For 8 crystals of four elements we compute the net spin moment per atom, Debye temperature, band gap and shear modulus with PBEsol in the unnamed plane-wave code. The table gives the values.

```
crystal	structure	net moment per atom (μB)	elastic Debye temperature (K)	band gap (eV)	shear modulus (GPa)
ZnFe2Co4Si	P4/nmm	1.250	521.99	0.00	101.78
CaCoNiSn2	I-4m2	0.190	221.26	0.00	21.07
HfVSn2O8	Immm	0.083	531.53	0.00	92.55
MnCoOsSi	F-43m	1.000	443.96	0.00	106.90
FeH4Cl2O2	C2/m	0.444	273.48	0.00	8.82
FeCoRuGe	R-3m	1.162	359.93	0.00	59.68
SrMnSeO6	P312	0.333	493.56	0.64	55.80
SrMnWO6	P312	0.333	397.44	1.64	47.07
```

The shear modulus spans from 8.82 GPa for FeH4Cl2O2 to 106.90 GPa for MnCoOsSi. The table shows a tendency for the shear modulus to increase with the Debye temperature. A case that does not fit is the comparison of HfVSn2O8 (Debye temperature 531.53 K, shear modulus 92.55 GPa) with MnCoOsSi (Debye temperature 443.96 K, shear modulus 106.90 GPa), where the higher Debye temperature is accompanied by a lower shear modulus.